This table gives 6 crystals that contain aluminium and their electronic permittivity and birefringence. All values come from LDA calculations run in the unnamed code.

```
crystal    structure  electronic relative permittivity  birefringence, extraordinary less ordinary index
AlP      zinc blende                              8.33                                              0.00
AlAs     zinc blende                              9.44                                              0.00
AlSb     zinc blende                             11.72                                              0.00
AlN        rock salt                              5.10                                              0.00
AlN      zinc blende                              4.58                                              0.00
AlN         wurtzite                              4.51                                              0.05
```

Crystals with a higher birefringence mostly have a lower electronic permittivity.